Crystals with the cubic perovskite structure: minimum direct gap, maximum zone-centre phonon frequency without LO shift, elastic constant C12 and volume per atom

The minimum direct gap, maximum zone-centre phonon frequency without LO shift, elastic constant C12 and volume per atom of 9 crystals with the cubic perovskite structure fill the table below. None of these numbers is measured. Quantum ESPRESSO computes them all with LDA.

| crystal | minimum direct gap (eV) | max. phonon at Γ, no LO shift (cm⁻¹) | C12 (GPa) | volume per atom (Å³) |
|---|---|---|---|---|
| CsCaCl3 | 5.45 | 300.8 | 12 | 28.845 |
| RbCaCl3 | 5.08 | 313.6 | 10 | 28.358 |
| CaTlCl3 | 4.06 | 331.4 | 12 | 27.695 |
| BaZrO3 | 3.35 | 523.6 | 88 | 14.331 |
| KTaO3 | 2.74 | 564.4 | 83 | 12.372 |
| PbTiO3 | 1.55 | 507.9 | 136 | 11.703 |
| TiSnO3 | 1.01 | 521.3 | 134 | 11.534 |
| SrTiO3 | 2.21 | 560.3 | 111 | 11.425 |
| CaTiO3 | 2.34 | 619.5 | 108 | 10.982 |

Between RbCaCl3, at 10 GPa, and PbTiO3, at 136 GPa, lie the elastic constants C12 of all the other crystals. Crystals with a larger minimum direct gap mostly have a lower elastic constant C12. With a minimum direct gap of 5.45 eV, CsCaCl3 outranks RbCaCl3 at 5.08 eV. Its elastic constant C12, however, comes out higher: 12 GPa for CsCaCl3 against 10 GPa for RbCaCl3. The 3 crystals that contain chlorine have a mean elastic constant C12 of 11 GPa, while the others average 110 GPa.